### Notes on films with (110) faces: surface energy and minimum direct gap

Here are 9 films with (110) faces. For each one we give the surface energy and minimum direct gap, calculated with PBEsol in VASP 6.6.1.

```json
[
  {"crystal": "ZnCl2(110)", "crystal structure": "I-42d", "film": "5.8 Å", "surface energy (J/m²)": 0.151, "minimum direct gap (eV)": 4.31},
  {"crystal": "HfSnS4(110)", "crystal structure": "Imma", "film": "5.1 Å", "surface energy (J/m²)": 0.439, "minimum direct gap (eV)": 1.20},
  {"crystal": "Ba2PtH6(110)", "crystal structure": "Cmce", "film": "10.9 Å", "surface energy (J/m²)": 0.552, "minimum direct gap (eV)": 1.98},
  {"crystal": "GaAs(110)", "crystal structure": "zinc blende", "film": "14.1 Å", "surface energy (J/m²)": 0.695, "minimum direct gap (eV)": 0.86},
  {"crystal": "Ca3CdO4(110)", "crystal structure": "P4/mmm", "film": "7.1 Å", "surface energy (J/m²)": 0.696, "minimum direct gap (eV)": 2.18},
  {"crystal": "SiS2(110)", "crystal structure": "I-42d", "film": "13.3 Å", "surface energy (J/m²)": 0.697, "minimum direct gap (eV)": 2.45},
  {"crystal": "GaP(110)", "crystal structure": "zinc blende", "film": "3.8 Å", "surface energy (J/m²)": 0.700, "minimum direct gap (eV)": 2.00},
  {"crystal": "SrSe(110)", "crystal structure": "rock salt", "film": "11.0 Å", "surface energy (J/m²)": 0.803, "minimum direct gap (eV)": 1.63},
  {"crystal": "TiO2(110)", "crystal structure": "rutile", "film": "9.7 Å", "surface energy (J/m²)": 0.852, "minimum direct gap (eV)": 1.40}
]
```

In this table, the surface energy and the minimum direct gap show no clear relation. GaAs(110) (0.695 J/m²) and SiS2(110) (0.697 J/m²) are nearly level in the surface energy. In the minimum direct gap they are clearly apart, at 0.86 eV and 2.45 eV.